**Band gaps of crystals that contain indium**

The rows hold 7 crystals that contain indium. Their band gaps are calculated values, obtained with r2SCAN in VASP 6.6.1. PBEsol was used for the relaxation that preceded these calculations. Mean atomic mass comes from the formula alone, not from the calculations.

```
crystal     structure  band gap (eV)  mean atomic mass (u)
InAg9Sn2        P-6m2          0.000                   110
Mg2In2HgPb         Pm          0.000                   114
InNiSi           I4mm          0.000                    67
In4Se3           Pnnm          0.271                    99
Y2ScInN4          R3m          1.242                    49
GaIn2P3            Cm          1.262                    65
Al5InN6            Cm          3.137                    28
```

Band gap and mean atomic mass run in opposite directions, as a rule. A larger band gap mostly comes with a lower mean atomic mass. Exceptions exist. Take In4Se3: its band gap, 0.271 eV, is larger than that of InNiSi, 0.000 eV. Yet its mean atomic mass, 99 u, is higher than that of InNiSi, 67 u.